Band gaps of crystals that contain antimony

Below are band gaps of 11 crystals that contain antimony. The values come from LDA calculations run in GPAW. These calculations start from structures relaxed with r2SCAN+rVV10. The mean atomic mass column comes from the chemical formula, not from the calculations.

| crystal | structure | mean atomic mass (u) | band gap (eV) |
|---|---|---|---|
| NiSb2F12 | P-1 | 35.3 | 1.01 |
| Al3GaSbN3 | P3m1 | 39.3 | 0.00 |
| ScGe2SbS5 | P3m1 | 52.5 | 0.80 |
| InGe2SbS5 | P3m1 | 60.2 | 0.00 |
| MnSb2S4 | C2/m | 61.0 | 0.36 |
| Ge2Sb2Se5 | P3m1 | 87.1 | 0.00 |
| GaGe2SbTe5 | P3m1 | 108.3 | 0.00 |
| Sn3Sb6Te7Se5 | P1 | 113.1 | 0.21 |
| InGeSbTe4 | Cm | 117.1 | 0.00 |
| Ge2BiSbTe5 | P3m1 | 123.8 | 0.47 |
| SnSb2Te4 | C2/m | 124.7 | 0.19 |

The table gives no clear connection between band gap and mean atomic mass.